We calculate the formation energy and volume per atom of 17 crystals of space group P4_2/mnm with PBE+U, using VASP 6.6.1, and collect the values in the table below. The formula alone fixes the mean atomic mass, so this column is not a calculated result.

```
crystal      mean atomic mass (u)  formation energy (eV/atom)  volume per atom (Å³)
Na6Ni2O5                     25.8                      -1.306                  15.2
Cs2Zn4Co2O7                  50.5                      -1.513                  14.6
Ta2MnO6                      57.0                      -3.099                  12.2
GdNi4Sn2                     89.9                      -0.280                  16.6
Mn2TeO6                      37.1                      -1.783                  11.4
Na6Fe2O5                     25.4                      -1.500                  16.0
EuNi4Ge2                     76.0                      -0.364                  14.8
Rb6Co2O5                     54.7                      -1.368                  23.0
MnAg3O3                      60.9                      -0.794                  14.5
NaMnTl2O3                    76.4                      -1.318                  18.8
Rb2Na4Ni2O5                  35.4                      -1.324                  16.7
NaLi2FeO3                    20.1                      -1.789                  11.7
CrCu2F6                      32.6                      -2.250                  12.3
GdIr4Ge2                    153.1                      -0.519                  16.9
Nb2VO6                       37.0                      -2.875                  12.1
Li2CdFeO3                    32.9                      -1.653                  12.5
NaFe2F6                      27.6                      -2.699                  12.9
```

Of all entries, GdNi4Sn2 reaches the highest formation energy (-0.280 eV/atom), while Ta2MnO6 shows the lowest (-3.099 eV/atom). A higher formation energy tends to go with a larger volume per atom in this table. Counter to this tendency, the volume per atom of EuNi4Ge2 (14.8 Å³) is smaller than that of Rb6Co2O5 (23.0 Å³), even though the formation energy of EuNi4Ge2 is higher (-0.364 eV/atom vs -1.368 eV/atom). The 4 crystals that contain nickel have a mean formation energy of -0.819 eV/atom, the others a mean of -1.782 eV/atom.